Each row is one of 14 crystals of space group I-42d. The columns give the elastic constant C11 and volume per atom. These are calculated values, obtained with PBEsol in Quantum ESPRESSO.

| crystal | C11 (GPa) | volume per atom (Å³) |
|---|---|---|
| CaSiN2 | 347.06 | 11.9 |
| AgBO2 | 342.15 | 9.1 |
| NaBO2 | 327.66 | 8.5 |
| BeGeN2 | 319.44 | 9.2 |
| NaPN2 | 290.78 | 10.9 |
| GaAlN2 | 278.76 | 10.9 |
| MgTiN2 | 203.09 | 12.4 |
| TiCdN2 | 199.80 | 13.7 |
| Mg2GeO4 | 89.00 | 12.1 |
| In2AsP | 86.28 | 26.7 |
| Al2GeSe | 86.06 | 23.6 |
| GaCuTe2 | 80.64 | 26.9 |
| MgCdS2 | 71.75 | 23.6 |
| MgCdSe2 | 60.04 | 27.1 |

CaSiN2 has the highest elastic constant C11 in the table, 347.06 GPa. MgCdSe2 has the lowest elastic constant C11, 60.04 GPa. The table shows a trend. Where the volume per atom is larger, the elastic constant C11 is mostly lower. The trend does not hold for CaSiN2 and BeGeN2. Volume per atom: 11.9 Å³ for CaSiN2, 9.2 Å³ for BeGeN2. Elastic constant C11: 347.06 GPa for CaSiN2, 319.44 GPa for BeGeN2. So CaSiN2 has the larger volume per atom, but its elastic constant C11 is higher. The 6 crystals that contain nitrogen have a mean elastic constant C11 of 273.15 GPa. The others have a mean of 142.95 GPa. Compare CaSiN2 (volume per atom 11.9 Å³, elastic constant C11 347.06 GPa) with Mg2GeO4 (volume per atom 12.1 Å³, elastic constant C11 89.00 GPa). The volume per atom is close, the elastic constant C11 is clearly different.